Table of elastic constant C33 and mean nearest-neighbour distance: crystals that contain aluminium

For 12 crystals that contain aluminium, the table shows elastic constant C33 and mean nearest-neighbour distance. These are results of SevenNet-l3i5 calculations run in SevenNet. A calculated crystal is not necessarily one that can be made, and some of those here exist only on paper.

```
crystal              C33 (GPa)  mean nearest-neighbour distance (Å)
Al4CoNiAg2 (I4mm)          152                                2.567
AlInBiAs (R3m)              74                                2.629
Ba2AlSbO6 (P4/mmm)         204                                2.158
La3Al2RuO9 (P4/mmm)        278                                2.073
TiAlAs2 (P-4m2)            100                                2.500
AlNiCuIr (R3m)             293                                2.470
Ta2AlRu3 (P4/mmm)          383                                2.688
Al2AsP (R-3m)              142                                2.555
Ti2Al5Cu2Rh5 (P4mm)        185                                2.608
AlNO4 (P3_221)             161                                1.445
Al2TeC (R3m)               113                                2.129
Al5GaN6 (R3)               356                                1.905
```

The elastic constant C33 and the mean nearest-neighbour distance show no obvious connection here. Of the crystals listed, Ta2AlRu3 has the largest mean nearest-neighbour distance (2.688 Å). The smallest belongs to AlNO4 (1.445 Å).